Results for crystals with the rock-salt structure: lattice parameter a and bulk modulus

The table below contains 12 crystals with the rock-salt structure, together with their lattice parameter a and bulk modulus as calculated in UPET 0.3.1 with PET-OMAD-S.

| crystal | a (Å) | bulk modulus (GPa) |
|---|---|---|
| BaTe | 6.945 | 30.1 |
| SnTe | 6.281 | 43.5 |
| SnSe | 5.946 | 56.9 |
| MgTe | 5.904 | 52.6 |
| SnS | 5.739 | 62.0 |
| GeSe | 5.561 | 70.5 |
| LaN | 5.286 | 172.1 |
| PtSe | 5.212 | 143.3 |
| HfP | 5.184 | 153.8 |
| ZnS | 5.018 | 87.9 |
| YN | 4.855 | 156.8 |
| VN | 4.071 | 321.4 |

- Among these crystals, the bulk modulus of VN is the highest, at 321.4 GPa. That of BaTe is the lowest, at 30.1 GPa.
- In most cases, the crystals with a larger lattice parameter a are those with a lower bulk modulus.
- One exception concerns LaN and ZnS. The lattice parameter a is larger for LaN (5.286 Å) than for ZnS (5.018 Å), while the bulk modulus of LaN, at 172.1 GPa, is higher than that of ZnS, at 87.9 GPa.